For this exercise we calculated the change in volume per atom and distance to the site's neighbours of 10 point defects in crystals that contain selenium with r2SCAN+D3(BJ)-ATM, using the unnamed code, and collected the results in the table.

| crystal | crystal structure | defect | change in volume (%) | mean distance to neighbours (Å) |
|---|---|---|---|---|
| RuPSe | P2_1/c | 12.5% Te | 3.413 | 2.5343 |
| K3NaSe2O8 | P-3m1 | Nb-doped, cell of 42 atoms | 2.232 | 1.8437 |
| SnSeS | P-3m1 | Bi-doped, −0.8% biaxial strain in the (0001) plane, cell of 24 atoms | 1.898 | 3.0128 |
| InSe | P6_3/mmc | I-doped, cell of 32 atoms | 1.540 | 2.9886 |
| Ga2CuAsSe2 | I-4m2 | Sn-doped, cell of 54 atoms | 1.134 | 2.5136 |
| Cd6TeSe5 | P3m1 | In-doped, cell of 36 atoms | 0.999 | 2.7172 |
| TiSe2 | CdI2 type | Au-doped, cell of 27 atoms | 0.465 | 2.6168 |
| Zr3Se4S2 | R3 | Br-doped, cell of 36 atoms | 0.448 | 2.8458 |
| Y4TeSe2 | R-3m | 12.5% P | -0.299 | 2.7545 |
| MoSe2 | R3m | As-doped, −0.75% biaxial strain in the (0001) plane, cell of 36 atoms | -1.439 | 2.5221 |

No crystal in the table exceeds RuPSe with 12.5% Te in change in volume per atom (3.413 %), and none falls below As-doped MoSe2 (-1.439 %). We looked for a link between the change in volume per atom and the distance to the site's neighbours in this table and found none that is clear.